The table lists 11 crystals of space group Pmm2 together with their density of states near the Fermi level and net spin moment per atom, calculated with PBE in VASP 6.6.1. Mean atomic masses are included for reference. They are fixed by the formula and are not calculated quantities.

| crystal | DOS within 0.2 eV of the Fermi level (states/eV per atom) | mean atomic mass (u) | net moment per atom (μB) |
|---|---|---|---|
| CoNiSn2 | 0.6 | 88.8 | 0.1 |
| Mn2CoNi | 1.4 | 56.9 | 0.2 |
| YHf2V | 1.1 | 124.2 | 0.4 |
| Co3Ni3Sn2 | 1.4 | 73.8 | 0.5 |
| NbCo2Ni | 0.9 | 67.4 | 0.6 |
| Co7W | 1.1 | 74.5 | 1.1 |
| Fe2CoNi3Pd2 | 0.7 | 69.9 | 1.3 |
| MnCoCuPd | 0.8 | 71.0 | 1.4 |
| Fe3NiPdPt | 0.6 | 88.0 | 1.7 |
| MnCo2Pt | 1.4 | 92.0 | 1.7 |
| Fe2CoNi | 1.0 | 57.3 | 1.9 |

The density of states near the Fermi level gives no reliable indication of the net spin moment per atom in this set. The mean density of states near the Fermi level is 0.7 states/eV per atom over the 3 crystals that contain palladium and 1.1 states/eV per atom over the remaining ones.